Calculations with MACE-MPA-0 in MACE 0.3.16 gave the maximum shift of a host atom, outward shift of the neighbours and defect formation energy of 7 oxygen vacancies, which are collected in the table below.

```
crystal,crystal structure,defect,max. shift of a host atom (Å),mean outward shift of neighbours (Å),defect formation energy (eV)
Ga2Cd3O6,R3m,"O vacancy (site 2 of 6), cell of 32 atoms",0.339,-0.289,2.30
NaCuO,I4/mmm,"O vacancy, cell of 35 atoms",0.207,-0.087,4.56
Mg2Zn2CdO5,R3m,"O vacancy (site 3 of 5), cell of 29 atoms",0.331,-0.041,5.75
ZrHf2TiO8,I-4,"O vacancy (4-fold site), cell of 23 atoms",0.181,0.003,5.22
HfSnO4,Cmmm,"O vacancy (next to 1 Hf and 2 Sn), cell of 23 atoms",0.184,0.014,4.61
HfSi2SnO8,Cmm2,"O vacancy (site 4 of 4), cell of 23 atoms",0.250,0.146,5.69
AlGaIn2O6,P-6m2,"O vacancy (next to 3 Al), cell of 29 atoms",0.220,0.220,6.14
```

No crystal in the table exceeded the O vacancy in AlGaIn2O6 in defect formation energy (6.14 eV), and none fell below the O vacancy in Ga2Cd3O6 (2.30 eV). The outward shift of the neighbours and the defect formation energy generally rose together: a larger outward shift of the neighbours mostly went with a higher defect formation energy. One exception was the O vacancy in HfSnO4, whose outward shift of the neighbours of 0.014 Å was larger than the -0.041 Å of the O vacancy in Mg2Zn2CdO5, while its defect formation energy, 4.61 eV, was lower than that of the O vacancy in Mg2Zn2CdO5, 5.75 eV.

Only neutral defects were considered, and the reference for exchanged atoms was the pure elements.